## Computed minimum optical phonon frequency, maximum zone-centre phonon frequency without LO shift, formation energy and volume per atom across crystals that contain strontium

This table summarizes minimum optical phonon frequency, maximum zone-centre phonon frequency without LO shift, formation energy and volume per atom of 8 crystals that contain strontium, as computed at the PET-MAD-S 1.6+D3(BJ) level with UPET 0.3.1.

```
crystal,min. optical phonon at Γ (cm⁻¹),"max. phonon at Γ, no LO shift (cm⁻¹)",formation energy (eV/atom),volume per atom (Å³)
Sr2CaF6 (P-3m1),83,378.02,-4.30,15.2
SrPbAsBr (Pmm2),-34,182.92,-1.01,42.8
Rb4SrSe2F2 (P4/mmm),-47,258.45,-1.81,42.7
Sr2SeCl2 (Ibam),-54,218.21,-2.52,34.4
SrPbCl4 (P4/nmm),-58,263.38,-2.04,27.2
SrLi4Se2F2 (P4/mmm),-61,462.83,-2.11,21.3
SrCa2SnF8 (P4mm),-113,515.33,-3.59,14.8
SrZnH2F2 (Cmmm),-910,1336.33,-1.70,14.4
```

In general, maximum zone-centre phonon frequency without LO shift falls as minimum optical phonon frequency rises in this set. This does not hold for Sr2CaF6 and Sr2SeCl2: Sr2CaF6 has the higher minimum optical phonon frequency (83 cm⁻¹ against -54 cm⁻¹), but its maximum zone-centre phonon frequency without LO shift is higher (378.02 cm⁻¹ against 218.21 cm⁻¹). In the table below, imaginary phonon frequencies are listed as negative values. Their presence shows that the structure, as given, is not stable.